**Results for crystals of space group Pm-3m: densities**

For 9 crystals of space group Pm-3m, the table lists densities. These are calculated values, obtained with PBEsol+D4 in VASP. Unlike the other values, the mean atomic mass does not depend on the calculations, only on the formula.

```
crystal   mean atomic mass (u)  density (g/cm³)
K                           39             0.88
Ga                          70             6.41
As                          75             6.54
Se                          79             6.16
Sr3SnO                      80             5.06
Ce3CoBr3                   103             6.39
Sb                         122             7.16
Hf                         178            12.63
Au                         197            17.09
```

The density is highest for Au, at 17.09 g/cm³, and lowest for K, at 0.88 g/cm³. There is a general tendency for the density to be higher where the mean atomic mass is higher.

Sr3SnO goes against this: its mean atomic mass is higher than that of Ga (80 u against 70 u), yet its density is lower (5.06 g/cm³ against 6.41 g/cm³). You might expect Sr3SnO to be denser than Ga, given its heavier atoms. It isn't, because they are spread out more (26.1 Å³ per atom against 18.1 Å³).